Table of band gaps for crystals that contain phosphorus

For 12 crystals that contain phosphorus, the band gaps were calculated with MS2 in GPAW and are given in the table. Prior to these calculations, the structures had been relaxed with PBEsol. The mean atomic mass column follows directly from the formula, not from the calculations.

```json
[
  {"crystal": "InP", "structure": "zinc blende", "mean atomic mass (u)": 72.9, "band gap (eV)": 1.1},
  {"crystal": "GaInAsP", "structure": "Cm", "mean atomic mass (u)": 72.6, "band gap (eV)": 0.6},
  {"crystal": "SrPd2P2", "structure": "I4/mmm", "mean atomic mass (u)": 72.5, "band gap (eV)": 0.0},
  {"crystal": "Ca3Ag3As2P", "structure": "P-62m", "mean atomic mass (u)": 69.4, "band gap (eV)": 0.0},
  {"crystal": "K5AuP2", "structure": "P6_3/mmc", "mean atomic mass (u)": 56.8, "band gap (eV)": 0.9},
  {"crystal": "Al3GaSbAs2P", "structure": "Pm", "mean atomic mass (u)": 56.7, "band gap (eV)": 0.9},
  {"crystal": "Al4SbAs2P", "structure": "Cm", "mean atomic mass (u)": 51.3, "band gap (eV)": 1.2},
  {"crystal": "BaSrLi2P2", "structure": "Imm2", "mean atomic mass (u)": 50.1, "band gap (eV)": 1.4},
  {"crystal": "NbVPC", "structure": "P-6m2", "mean atomic mass (u)": 46.7, "band gap (eV)": 0.0},
  {"crystal": "B3AsP2", "structure": "P3m1", "mean atomic mass (u)": 28.2, "band gap (eV)": 1.5},
  {"crystal": "Li2Mg2AsP", "structure": "P-4m2", "mean atomic mass (u)": 28.1, "band gap (eV)": 1.6},
  {"crystal": "BP", "structure": "zinc blende", "mean atomic mass (u)": 20.9, "band gap (eV)": 1.7}
]
```

- Despite almost equal values of mean atomic mass, 72.9 u for InP and 72.5 u for SrPd2P2, the band gap is 1.1 eV for the one and 0.0 eV for the other.
- Where the mean atomic mass is higher, the band gap is usually smaller.
- InP does not follow this tendency. Compared with NbVPC, it has the higher mean atomic mass (72.9 u against 46.7 u), but the larger band gap (1.1 eV against 0.0 eV).

Some of these crystals are hypothetical, and calculations of this kind do not show whether all of them can be made.